**Summary of density of states near the Fermi level, density and volume per atom for crystals that contain nickel**

We calculated the density of states near the Fermi level, density and volume per atom of 16 crystals that contain nickel with rSCAN, using GPAW 26.7.0, and the results are given below. The mean atomic mass was not a calculated result but followed from the formula.

```
crystal        structure  mean atomic mass (u)  DOS within 0.2 eV of the Fermi level (states/eV per atom)  density (g/cm³)  volume per atom (Å³)
VNiSi       half-Heusler                 45.91                                                      1.161              5.7                  13.5
CsYNi4As4           C2/m                 75.63                                                      0.589              6.1                  20.8
ZrNiGe2           Pmn2_1                 73.79                                                      0.394              7.5                  16.2
Ni2AuPtSi2          P3m1                 94.27                                                      0.368             11.1                  14.0
ZrNi2        cubic Laves                 69.54                                                      0.938              8.4                  13.7
NiRh2Sn          Heusler                 95.81                                                      1.173             10.9                  14.6
Ni3PdSi4              Pm                 49.35                                                      0.283              6.5                  12.7
Ti5NiSi2B           Amm2                 40.56                                                      0.850              4.9                  13.7
NiMoSi      half-Heusler                 60.91                                                      0.439              7.0                  14.4
NiRu                R-3m                 79.88                                                      1.194             10.9                  12.2
NiPt           CsCl type                126.89                                                      1.452             16.3                  12.9
NiCu3             I4/mmm                 62.33                                                      0.431              9.3                  11.1
Al2Ni              P-3m1                 37.55                                                      0.391              4.6                  13.5
Ni2PdPtSi2          P3m1                 79.18                                                      0.359              9.8                  13.4
HfNi2        cubic Laves                 98.63                                                      0.572             12.2                  13.5
ScNi2        cubic Laves                 54.11                                                      0.680              6.7                  13.4
```

The lowest density in the table belonged to Al2Ni (4.6 g/cm³), the highest to NiPt (16.3 g/cm³). As a tendency, crystals with a higher density also showed a higher mean atomic mass.

NiMoSi and CsYNi4As4 went against this. NiMoSi had the higher density, 7.0 g/cm³ against 6.1 g/cm³, but its mean atomic mass, 60.91 u, was lower than the 75.63 u of CsYNi4As4. CsYNi4As4 was less dense than NiMoSi although its atoms were heavier, because they took up more room (20.8 Å³ per atom against 14.4 Å³). Taken as a group, the 3 crystals that contain platinum averaged 12.4 g/cm³ in density, the remaining ones 7.7 g/cm³.